The table lists the minimum direct gap and effective electron mass of 10 crystals of two elements, calculated with LDA in SIESTA 5.4.2. A relaxation with PBEsol precedes these calculations and supplies the structures. The calculations do not produce the mean atomic mass. It follows from the formula.

| crystal | minimum direct gap (eV) | mean atomic mass (u) | electron mass (mₑ) |
|---|---|---|---|
| Sn3N4 (P31c) | 0.397 | 59 | 0.108 |
| Si3Ge2 (R3m) | 0.828 | 46 | 0.287 |
| Si7Ge3 (R3m) | 0.908 | 41 | 0.286 |
| SnO2 (P6_222) | 1.845 | 50 | 0.380 |
| TiO2 (P6_222) | 3.417 | 27 | 1.129 |
| AlN (wurtzite) | 4.395 | 20 | 0.315 |
| SiO2 (P4_32_12) | 5.533 | 20 | 0.619 |
| SiO2 (P3_121) | 5.877 | 20 | 0.603 |
| BaF2 (Pnma) | 6.883 | 58 | 0.450 |
| SrF2 (Pnma) | 6.995 | 42 | 0.467 |

Of all entries, TiO2 has the largest effective electron mass, at 1.129 mₑ, and Sn3N4 the smallest effective electron mass, at 0.108 mₑ. Crystals with a larger effective electron mass mostly have a larger minimum direct gap as well. TiO2 runs against this tendency: its effective electron mass is larger than that of BaF2 (1.129 mₑ against 0.450 mₑ), yet its minimum direct gap is smaller (3.417 eV against 6.883 eV). The 4 crystals that contain oxygen have a mean effective electron mass of 0.683 mₑ, the others a mean of 0.319 mₑ.